A table of crystals that contain zirconium with their transverse speed of sound, density and Poisson's ratio

We consider 10 crystals that contain zirconium. Their transverse speed of sound, density and Poisson's ratio, given in the table, are results of PET-MAD-S 1.6 calculations carried out in UPET 0.3.1.

```
crystal            transverse speed of sound (km/s)  density (g/cm³)  Poisson's ratio
ZrNi (CsCl type)                                1.5             7.63            0.429
ZrPd3Si3Ge (Pm)                                 2.3             7.45            0.359
ZrOs (CsCl type)                                2.4            13.34            0.311
Zr3HfSi4C8 (Cm)                                 3.1             5.38            0.360
ZrHf2TiN4 (Pmm2)                                3.6            10.10            0.246
Zr2Hf2CN2 (P2)                                  3.7             9.91            0.200
ZrGe2N4 (R3m)                                   3.7             6.16            0.312
Zr2Hf2AsC3 (R-3m)                               3.7             9.34            0.213
ZrHf5C5N (Cm)                                   3.8            11.74            0.192
Zr2HfTiN4 (Imm2)                                4.5             8.54            0.208
```

In most cases, the crystals whose transverse speed of sound is higher are those whose Poisson's ratio is lower. Consider, as a counterexample, ZrGe2N4 and ZrHf2TiN4. The transverse speed of sound is 3.7 km/s for ZrGe2N4 and 3.6 km/s for ZrHf2TiN4, whereas the Poisson's ratio is 0.312 and 0.246, so the Poisson's ratio of ZrGe2N4 is higher despite its higher transverse speed of sound. Grouping the table, we obtain a mean Poisson's ratio of 0.236 for the 6 crystals that contain hafnium and of 0.353 for all others.